## A table of distance to the site's neighbours, change in volume per atom and maximum gap near the Fermi level for point defects in crystals that contain oxygen

The table below lists the distance to the site's neighbours, change in volume per atom and maximum gap near the Fermi level of 13 point defects in crystals that contain oxygen. All values were calculated with PBEsol in the unnamed code.

| crystal | crystal structure | defect | mean distance to neighbours (Å) | change in volume (%) | max. gap near the Fermi level (eV) |
|---|---|---|---|---|---|
| La2Ti2O7 | Cmc2_1 | 3.57% N | 1.89 | 0.226 | 1.806 |
| ZnAl2O4 | spinel | 25% Se | 2.15 | 3.874 | 1.722 |
| Cd2H2BrClO2 | P3m1 | Se-doped, cell of 32 atoms | 2.78 | 0.073 | 0.894 |
| Ag2O3 | Fdd2 | 25% In | 2.20 | −0.265 | 0.470 |
| SrTiO3 | P4/mmm | Cl-doped, +1.5% biaxial strain in the (001) plane, cell of 30 atoms | 2.35 | 4.250 | 1.876 |
| ZrO2 | I4_1/amd | 5% F | 2.24 | 0.679 | 3.943 |
| TiO2 | I4_1/amd | 5% H | 2.04 | −0.071 | 2.263 |
| HfO2 | P2_1/c | 12.5% Cd | 2.28 | 2.089 | 3.974 |
| ScInCdO4 | R3m | F-doped, cell of 28 atoms | 2.07 | 1.239 | 1.243 |
| InCuO2 | R-3m | 6.25% S | 1.99 | 3.400 | 0.358 |
| La2MgGeO6 | R-3 | Bi-doped, cell of 70 atoms | 2.15 | 3.015 | 2.053 |
| LaAsO4 | I4_1/a | Ge-doped, cell of 24 atoms | 1.77 | 0.570 | 4.021 |
| WO3 | P4/ncc | Te-doped, cell of 32 atoms | 1.91 | −1.299 | 0.928 |

Sorting the crystals by maximum gap near the Fermi level does not bring any order into the change in volume per atom. In this table, the two properties are not clearly related. Among these crystals, the maximum gap near the Fermi level is largest for Ge-doped LaAsO4, where it reaches 4.021 eV. It is smallest for InCuO2 with 6.25% S, at 0.358 eV.